Calculation of change in volume per atom, substitution energy and distance to the site's neighbours for nitrogen-doped crystals

For 16 nitrogen-doped crystals, the change in volume per atom, substitution energy and distance to the site's neighbours were calculated with SevenNet-l3i5 using SevenNet, and the values are given below.

```
crystal,crystal structure,defect,change in volume (%),substitution energy (eV),mean distance to neighbours (Å)
ThB2C,R-3m,"N-doped, cell of 24 atoms",-0.9,1.079,1.5675
In2PO5,P-1,"N-doped, cell of 32 atoms",-1.6,3.538,1.5972
SiO2,P4_2/mnm,"N-doped, cell of 24 atoms",1.6,4.966,1.7354
RuO2,rutile,"N-doped, cell of 24 atoms",0.3,2.774,1.9179
Al3GaO6,Cm,"N-doped, cell of 30 atoms",0.6,5.184,1.9363
Ba2NbGaO6,P4/mmm,"N-doped, cell of 40 atoms",0.2,4.449,1.9832
GeSnO4,Cmmm,"N-doped, cell of 24 atoms",0.4,4.583,1.9988
Zr2HfTiO8,P2,"N-doped, cell of 48 atoms",0.5,4.923,2.0083
MnS,R-3m,"N-doped, cell of 28 atoms",-6.4,1.585,2.1020
Mo2C,P-31m,"N-doped, cell of 27 atoms",-0.1,-0.601,2.1083
MgO,rock salt,"N-doped, cell of 54 atoms",0.6,5.179,2.1097
ZrHfO4,Pc,"N-doped, cell of 24 atoms",0.6,5.350,2.1197
Ta2NbC3,P-3m1,"N-doped, cell of 24 atoms",-0.3,-0.769,2.2833
YTaC2,R-3m,"N-doped, cell of 28 atoms",-0.3,-1.845,2.3875
Y2CO,R-3m,"N-doped, cell of 28 atoms",-0.2,3.271,2.4908
MgSn2Se2S,P-3m1,"N-doped, cell of 24 atoms",-0.2,2.234,2.8297
```

Crystals with a higher substitution energy tend to have a larger change in volume per atom as well. One exception is given by N-doped In2PO5, whose substitution energy (3.538 eV) is higher than that of N-doped Mo2C (-0.601 eV) while its change in volume per atom (-1.6 %) is smaller than that of N-doped Mo2C (-0.1 %). For N-doped SiO2 a change in volume per atom of 1.6 % was obtained, the largest in the set, and for N-doped MnS one of -6.4 %, the smallest.

The defects are taken as neutral, and their energies refer to atoms exchanged with the pure elements.